### Calculated density and volume per atom of crystals of space group P1

This table holds calculated values for 7 crystals of space group P1. It gives their density and volume per atom. PBE in VASP was used. Mean atomic mass is fixed by the formula. It is not an output of the calculations.

| crystal | density (g/cm³) | volume per atom (Å³) | mean atomic mass (u) |
|---|---|---|---|
| MoH3 | 5.98 | 6.87 | 24.7 |
| Ca9Mg2Si5 | 2.08 | 27.48 | 34.4 |
| Cl | 1.33 | 44.38 | 35.5 |
| Zn2BeTe3 | 5.34 | 27.06 | 87.1 |
| Al4N3 | 3.02 | 11.78 | 21.4 |
| PtSeS4 | 4.49 | 24.79 | 67.0 |
| VAl4N2 | 3.67 | 12.07 | 26.7 |

The volume per atom ranges from 6.87 Å³ for MoH3 to 44.38 Å³ for Cl. Crystals with a higher mean atomic mass mostly have a larger volume per atom. Compare Zn2BeTe3 and Cl. Zn2BeTe3 has a higher mean atomic mass, 87.1 u against 35.5 u. Yet its volume per atom is smaller, 27.06 Å³ against 44.38 Å³.